Computed net spin moment per atom, density of states near the Fermi level and degree of spin polarisation near the Fermi level in crystals of three elements

The table below lists the net spin moment per atom, density of states near the Fermi level and degree of spin polarisation near the Fermi level of 10 crystals of three elements, which I calculated with PW91 in GPAW 26.7.0. The geometries used here come from an earlier relaxation with PBEsol, which is a different method.

| crystal | structure | net moment per atom (μB) | DOS within 0.2 eV of the Fermi level (states/eV per atom) | degree of spin polarisation (%) |
|---|---|---|---|---|
| ZrCrN2 | P4/mmm | 0.71 | 0.35 | 15.27 |
| VMnO4 | Cmmm | 0.56 | 0.47 | 20.00 |
| NbZn2Fe | P4/mmm | 0.60 | 0.54 | 14.88 |
| CoCu2Sn | P4mm | 0.19 | 0.58 | 12.29 |
| Mn2AlB2 | Cmmm | 0.08 | 0.59 | 9.82 |
| FeCoB | Fmmm | 0.90 | 0.81 | 18.85 |
| Co2Pd5Pt | Pm | 0.72 | 1.06 | 56.15 |
| Fe2Co5Pt3 | P3m1 | 1.41 | 1.13 | 54.95 |
| FeCoPt2 | Heusler | 1.39 | 1.36 | 79.97 |
| MnNi6Pt | P4/mmm | 0.76 | 1.53 | 28.98 |

As a rough rule, the higher the density of states near the Fermi level, the larger the net spin moment per atom, with some exceptions. Compare Mn2AlB2 and ZrCrN2. The density of states near the Fermi level is 0.59 states/eV per atom for Mn2AlB2 and 0.35 states/eV per atom for ZrCrN2, the net spin moment per atom 0.08 μB and 0.71 μB. Here the crystal with the higher density of states near the Fermi level has the smaller net spin moment per atom, contrary to the trend.